## Lattice parameter a, band gap and density in crystals of space group P-43m

Here we compare 6 crystals of space group P-43m. We calculate their lattice parameter a, band gap and density with PBE+D3, using VASP. We obtain the mean atomic mass from the formula alone, not from the calculations.

```
crystal   a (Å)  band gap (eV)  mean atomic mass (u)  density (g/cm³)
GaIn3As4   6.03          0.000                 89.23              5.4
Ga3InAs4   5.82          0.000                 77.96              5.3
ZnCd3S4    5.74          1.296                 66.36              4.7
ZnCd3Te4   6.43          0.791                114.13              5.7
GaAl3As4   5.70          1.077                 56.29              4.0
ZnCd3Se4   6.01          0.699                 89.81              5.5
```

Where the lattice parameter a is larger, the mean atomic mass tends to be higher too. The tendency fails for GaIn3As4 against ZnCd3Se4: the lattice parameter a of GaIn3As4 is larger (6.03 Å versus 6.01 Å), and still its mean atomic mass is lower (89.23 u versus 89.81 u).